Calculated minimum direct gap and mean nearest-neighbour distance of single layers

This table contains 10 single layers together with their minimum direct gap and mean nearest-neighbour distance. None of the values were taken from elsewhere, since I calculated all of them with PW91 in GPAW 26.7.0.

<table>
<tr><th>crystal</th><th>minimum direct gap (eV)</th><th>mean nearest-neighbour distance (Å)</th></tr>
<tr><td>ScAsTeSe2</td><td>0.302</td><td>2.7498</td></tr>
<tr><td>W3MoTe8</td><td>1.052</td><td>2.7344</td></tr>
<tr><td>SnS2</td><td>1.800</td><td>2.5955</td></tr>
<tr><td>W2Te3S</td><td>1.142</td><td>2.5772</td></tr>
<tr><td>W3MoSe8</td><td>1.473</td><td>2.5458</td></tr>
<tr><td>WSeS</td><td>1.678</td><td>2.4655</td></tr>
<tr><td>W3MoS8</td><td>1.726</td><td>2.4176</td></tr>
<tr><td>AlP</td><td>2.624</td><td>2.2739</td></tr>
<tr><td>W3MoO8</td><td>1.803</td><td>2.0411</td></tr>
<tr><td>BN</td><td>4.684</td><td>1.4489</td></tr>
</table>

The mean nearest-neighbour distance ranges from 1.4489 Å for BN to 2.7498 Å for ScAsTeSe2. In general I found that a larger mean nearest-neighbour distance goes together with a smaller minimum direct gap, but not in every case. An example that breaks the pattern is SnS2 compared with W3MoSe8. Its mean nearest-neighbour distance (2.5955 Å) is larger than that of W3MoSe8 (2.5458 Å), and still its minimum direct gap (1.800 eV) is larger than the 1.473 eV of W3MoSe8.